Crystals of space group Cmcm that contain oxygen and their density and mean nearest-neighbour distance

Calculated values of density and mean nearest-neighbour distance are reported here for 11 crystals of space group Cmcm that contain oxygen. They were obtained with UPET 0.3.1 at the PET-OMat-S level. Unlike the other columns, the mean atomic mass is obtained from the formula alone and not from the calculations.

```
crystal	density (g/cm³)	mean nearest-neighbour distance (Å)	mean atomic mass (u)
MgVO3	2.8	1.86	24.65
CaSO4	2.9	1.64	22.69
MgCrO4	3.1	1.73	23.38
MgSeO4	3.6	1.73	27.88
TiFe2O5	4.2	1.94	29.94
CsCuO	4.4	2.25	70.82
TaVO5	4.4	1.84	44.56
MgGeO3	5.1	1.96	28.99
SrHfO3	7.5	2.19	62.82
WPb3BrClO5	7.6	2.28	90.98
PbZrO3	8.0	2.21	69.28
```

The mean nearest-neighbour distance ranges from 1.64 Å for CaSO4 to 2.28 Å for WPb3BrClO5. There is a broad tendency for the mean nearest-neighbour distance to increase with the mean atomic mass: entries with a higher mean atomic mass mostly show a larger mean nearest-neighbour distance. The trend does not hold for TaVO5 and MgGeO3. The mean atomic mass is higher for TaVO5 (44.56 u) than for MgGeO3 (28.99 u), but the mean nearest-neighbour distance of TaVO5, 1.84 Å, is smaller than the 1.96 Å of MgGeO3.